## Computed electron affinity, ionisation energy and minimum direct gap for films with (11-20) faces

In this table, 8 films with (11-20) faces appear with their electron affinity, ionisation energy and minimum direct gap. None of the numbers were measured. All were calculated with HSEsol in VASP. The geometries come from an earlier relaxation with PBEsol.

```
crystal           crystal structure    film  electron affinity (eV)  ionisation energy (eV)  minimum direct gap (eV)
MgZn2S3(11-20)                  R3m   5.8 Å                   2.918                     6.9                     4.02
Al2CO(11-20)                  P-6m2   3.5 Å                   3.018                     6.1                     3.54
YCuSO(11-20)                    R3m   5.7 Å                   2.109                     4.6                     2.70
NaBeAs(11-20)              P6_3/mmc   7.6 Å                   2.777                     5.1                     2.30
WO3(11-20)                   P6/mmm   8.6 Å                   6.221                     7.9                     1.79
Pb5Te4Se(11-20)                R-3m   4.5 Å                   3.480                     5.1                     1.63
Al4SbAs2P(11-20)                R3m  10.2 Å                   4.468                     5.5                     1.40
Ga3SbAsP(11-20)                P3m1   6.1 Å                   4.711                     5.4                     0.90
```

Crystals with a larger electron affinity mostly have a smaller minimum direct gap, though not every pair follows this. One exception is MgZn2S3(11-20): its electron affinity is larger than that of YCuSO(11-20) (2.918 eV against 2.109 eV), yet its minimum direct gap is larger, at 4.02 eV against 2.70 eV. With an electron affinity of 3.018 eV against 2.777 eV for NaBeAs(11-20), Al2CO(11-20) has the larger electron affinity of the two. Here too the tendency fails, since the minimum direct gap of Al2CO(11-20) (3.54 eV) is larger than that of NaBeAs(11-20) (2.30 eV). Of all entries, WO3(11-20) has the largest electron affinity (6.221 eV) and YCuSO(11-20) the smallest (2.109 eV).